# Films that contain tin: calculated ionisation energy, band gap and electron affinity

For 16 films that contain tin, the table gives the ionisation energy, band gap and electron affinity as we calculate them with AM05, using SIESTA. Before these calculations, PBEsol relaxes all crystal structures.

```
crystal,crystal structure,film,ionisation energy (eV),band gap (eV),electron affinity (eV)
CaSnO3(0001),R-3,20.3 Å,4.1,3.122,0.9
MgSnO2(010),P2_1/m,5.3 Å,4.2,1.453,2.7
SnPb2TeSe2(010),Imm2,12.4 Å,4.2,0.755,3.5
SiGeSn2(11-20),R3m,"8.5 Å, H-capped",4.3,0.820,3.5
GeSn4Te4Se(11-20),R3m,6.5 Å,4.4,0.381,4.0
Sn2SeS(110),–,"8 Å, S at the surface",4.4,0.717,3.7
SnGeSiC(11-20),P3m1,7.4 Å,4.4,0.332,4.1
SnSe(110),–,"8 Å, Se at the surface",4.5,0.700,3.8
SiSn(010),Cm,"6.3 Å, H-capped",4.5,1.314,3.2
Si2Sn(101),I4_1/amd,"4.0 Å, H-capped",4.6,1.246,3.3
Ge2SnSe3(11-20),P3m1,8.0 Å,4.7,0.770,3.9
BaAg2SnSe4(010),I222,11.1 Å,5.0,1.026,3.9
HfSnS4(010),Pc,6.3 Å,6.0,0.761,5.3
CdSnO3(11-20),R-3,11.0 Å,6.7,1.106,5.6
Zn2GeSn2O8(100),C2/m,15.6 Å,7.1,1.784,5.3
GeSnO4(001),P-42_1m,6.1 Å,7.7,1.250,6.4
```

In most cases, a larger electron affinity goes with a higher ionisation energy. The tendency does not hold for GeSn4Te4Se(11-20) and Si2Sn(101). Although GeSn4Te4Se(11-20) has the larger electron affinity of the two, 4.0 eV against 3.3 eV, its ionisation energy of 4.4 eV is lower than the 4.6 eV of Si2Sn(101). The tendency fails for SnPb2TeSe2(010) and SiSn(010) too. Here SnPb2TeSe2(010) reaches the larger electron affinity (3.5 eV against 3.2 eV), and yet the ionisation energy of SnPb2TeSe2(010) is lower than that of SiSn(010), at 4.2 eV compared with 4.5 eV.